Computed outward shift of the neighbours and maximum shift of a host atom for point defects in crystals that contain oxygen

Using UPET, the outward shift of the neighbours and maximum shift of a host atom were calculated at the PET-OMat-S level for 14 point defects in crystals that contain oxygen, and the values are summarised in the following table.

```
crystal    crystal structure                                             defect  mean outward shift of neighbours (Å)  max. shift of a host atom (Å)
Al2CoO4               spinel                Co-on-Al antisite, cell of 28 atoms                                  0.02                           0.02
AlInCu2O4               Pnnm                       In vacancy, cell of 31 atoms                                  0.09                           0.09
SnO2                P4_2/mnm                       Sn vacancy, cell of 23 atoms                                  0.08                           0.10
ZrO2                  P2_1/c          O vacancy (3-fold site), cell of 23 atoms                                  0.02                           0.16
HfTiPb2O6               Pmm2         O vacancy (next to 2 Hf), cell of 29 atoms                                  0.03                           0.16
Ba2ZrSnO6             P4/mmm                       Zr vacancy, cell of 39 atoms                                  0.12                           0.16
BPO4                     I-4                  B-on-P antisite, cell of 30 atoms                                 -0.10                           0.19
LiTaO3                   R-3                       Li vacancy, cell of 39 atoms                                  0.09                           0.25
Al2SiO5                 Pnma                       Si vacancy, cell of 31 atoms                                  0.07                           0.26
Sr2ZrSnO6               I4/m                Sr-on-Zr antisite, cell of 40 atoms                                  0.20                           0.29
MnAl2O4               spinel                        O vacancy, cell of 55 atoms                                 -0.08                           0.37
MgCdSn2O6                 R3         Sn vacancy (site 2 of 2), cell of 39 atoms                                  0.28                           0.48
LaYNb2O8                  C2  La-on-Nb antisite (site 2 of 2), cell of 24 atoms                                  0.40                           0.49
MgSiAs2O8               Amm2         As vacancy (site 1 of 2), cell of 23 atoms                                 -0.15                           0.70
```

No clear relationship between the maximum shift of a host atom and the outward shift of the neighbours is apparent in this table. Values of the maximum shift of a host atom range from 0.02 Å for the Co-on-Al antisite in Al2CoO4 to 0.70 Å for the As vacancy in MgSiAs2O8.